For 10 films with (11-20) faces, the table gives electron affinity, ionisation energy and minimum direct gap. Everything in it was computed with RPBE+D3 in GPAW 26.7.0. The crystal structures were relaxed beforehand with a different method, PBEsol.

| crystal | crystal structure | film | electron affinity (eV) | ionisation energy (eV) | minimum direct gap (eV) |
|---|---|---|---|---|---|
| SrCaF4(11-20) | R-3m | 4.0 Å | 1.24 | 7.0 | 5.7 |
| SrPbF4(11-20) | R-3m | 8.3 Å | 1.12 | 6.0 | 4.9 |
| CdZnS2(11-20) | R3m | 7.9 Å | 3.81 | 6.0 | 2.1 |
| Ag2IBr(11-20) | R3m | 6.7 Å | 3.57 | 5.6 | 2.0 |
| GaAlAs2(11-20) | R3m | 4.0 Å | 3.40 | 5.2 | 2.0 |
| GaInSbN(11-20) | P3m1 | 3.9 Å | 3.08 | 4.7 | 1.6 |
| AlAs(11-20) | wurtzite | 6.0 Å | 4.36 | 5.4 | 1.4 |
| CdSiCS(11-20) | P3m1 | 10.0 Å | 3.75 | 4.7 | 1.2 |
| Al2SbP(11-20) | P3m1 | 12.3 Å | 3.85 | 4.7 | 1.0 |
| GaInAsN(11-20) | P3m1 | 7.5 Å | 4.31 | 5.0 | 0.7 |

- The electron affinity ranges from 1.12 eV for SrPbF4(11-20) up to 4.36 eV for AlAs(11-20).
- There is a general tendency for the electron affinity to be smaller where the minimum direct gap is larger, with some exceptions.
- One exception is CdZnS2(11-20) compared with GaInSbN(11-20): the minimum direct gap of CdZnS2(11-20) is larger (2.1 eV against 1.6 eV), but its electron affinity is larger, at 3.81 eV against 3.08 eV.